# Change in volume per atom and substitution energy of point defects in crystals that contain germanium

We calculated change in volume per atom and substitution energy for 18 point defects in crystals that contain germanium with PBEsol, running VASP. The values follow.

```json
[
  {"crystal": "Ga4GeO8", "crystal structure": "C2/m", "defect": "Sn-doped, cell of 26 atoms", "change in volume (%)": 5.295, "substitution energy (eV)": 2.07},
  {"crystal": "Ge2Sb2Te5", "crystal structure": "Cm", "defect": "Bi-doped, cell of 36 atoms", "change in volume (%)": 1.195, "substitution energy (eV)": -0.21},
  {"crystal": "Si3GeSn2", "crystal structure": "Imm2", "defect": "P-doped, cell of 30 atoms", "change in volume (%)": 0.052, "substitution energy (eV)": -0.04},
  {"crystal": "Si9Ge", "crystal structure": "R3m", "defect": "Bi-doped, cell of 40 atoms", "change in volume (%)": 1.403, "substitution energy (eV)": 1.57},
  {"crystal": "Si7Ge", "crystal structure": "R3", "defect": "Sb-doped, cell of 32 atoms", "change in volume (%)": 1.294, "substitution energy (eV)": 0.56},
  {"crystal": "SrPd2Ge2", "crystal structure": "I4/mmm", "defect": "Pt-doped, cell of 25 atoms", "change in volume (%)": -0.079, "substitution energy (eV)": -0.14},
  {"crystal": "Si3Ge2C", "crystal structure": "P3m1", "defect": "N-doped, +2.25% biaxial strain in the (0001) plane, cell of 24 atoms", "change in volume (%)": 0.184, "substitution energy (eV)": -2.11},
  {"crystal": "Ti4Si3Ge", "crystal structure": "Fmmm", "defect": "Ni-doped, cell of 32 atoms", "change in volume (%)": -1.506, "substitution energy (eV)": -0.36},
  {"crystal": "SiGe3", "crystal structure": "P3m1", "defect": "Sn-doped, cell of 36 atoms", "change in volume (%)": 1.394, "substitution energy (eV)": 0.28},
  {"crystal": "ZrGe3O8", "crystal structure": "Immm", "defect": "Bi-doped, cell of 24 atoms", "change in volume (%)": 6.628, "substitution energy (eV)": 3.30},
  {"crystal": "Mg2Ge", "crystal structure": "antifluorite", "defect": "In-doped, cell of 48 atoms", "change in volume (%)": 1.202, "substitution energy (eV)": 1.14},
  {"crystal": "Si3GeC2", "crystal structure": "I-4m2", "defect": "B-doped, cell of 30 atoms", "change in volume (%)": 1.217, "substitution energy (eV)": -0.53},
  {"crystal": "Mg2SiGeN4", "crystal structure": "P2_1", "defect": "S-doped, cell of 32 atoms", "change in volume (%)": 4.200, "substitution energy (eV)": 3.18},
  {"crystal": "Si2GeC", "crystal structure": "P3m1", "defect": "Sb-doped, cell of 36 atoms", "change in volume (%)": 1.574, "substitution energy (eV)": 1.62},
  {"crystal": "Si3Ge2Sn", "crystal structure": "P3m1", "defect": "As-doped, cell of 36 atoms", "change in volume (%)": 0.422, "substitution energy (eV)": 0.53},
  {"crystal": "Pd6Si2Ge", "crystal structure": "P-62m", "defect": "As-doped, cell of 27 atoms", "change in volume (%)": 0.881, "substitution energy (eV)": 0.77},
  {"crystal": "Ni2Ge", "crystal structure": "P6_3/mmc", "defect": "Si-doped, cell of 36 atoms", "change in volume (%)": -0.561, "substitution energy (eV)": -0.69},
  {"crystal": "Zr3GeO8", "crystal structure": "I-42m", "defect": "S-doped, cell of 24 atoms", "change in volume (%)": 6.721, "substitution energy (eV)": 4.81}
]
```

As a rule, though not in every case, the crystals with a higher substitution energy also have a larger change in volume per atom. The tendency fails for P-doped Si3GeSn2 and B-doped Si3GeC2: substitution energy −0.04 eV against −0.53 eV, change in volume per atom 0.052 % against 1.217 %. The crystal with the higher substitution energy, P-doped Si3GeSn2, has the smaller change in volume per atom. Change in volume per atom values of −1.506 % for Ni-doped Ti4Si3Ge and 0.184 % for N-doped Si3Ge2C give another exception: the change in volume per atom of Ni-doped Ti4Si3Ge is smaller, although its substitution energy is higher (−0.36 eV against −2.11 eV). The 3 crystals that contain oxygen have a mean change in volume per atom of 6.215 %, the others one of 0.858 %. Neutral defects only. Their energies are for atoms exchanged with the pure elements.